# Band gaps for a set of crystals of space group P3m1 that contain nitrogen

For this exercise I calculated the band gaps of 11 crystals of space group P3m1 that contain nitrogen with PW91, running Quantum ESPRESSO, and collected the results in the table below. The crystal structures come from an earlier relaxation with PBE. The mean atomic mass in the table is not a result of the calculations. It follows from the formula alone.

| crystal | mean atomic mass (u) | band gap (eV) |
|---|---|---|
| MgSnN2 | 42.8 | 0.000 |
| Ta2Mo2CN3 | 76.0 | 0.000 |
| Nb2Mo2CN3 | 54.0 | 0.000 |
| In2PN | 68.7 | 0.000 |
| Ru2Mo2CN3 | 56.0 | 0.000 |
| Y3Sc2GaN6 | 42.5 | 0.393 |
| Y3Sc2InN6 | 46.3 | 0.513 |
| Al5In2BN8 | 30.5 | 0.924 |
| ScInN2 | 46.9 | 1.365 |
| MgSiN2 | 20.1 | 1.531 |
| AlGaBN3 | 24.9 | 3.207 |

In most cases, the crystals whose band gap is larger are those whose mean atomic mass is lower. Not every pair fits. The mean atomic mass of ScInN2 is higher than that of Y3Sc2GaN6 (46.9 u against 42.5 u), although the band gap of ScInN2 is larger (1.365 eV against 0.393 eV). Averaged over the 3 crystals that contain molybdenum, the band gap is 0.000 eV, against 0.992 eV for the rest.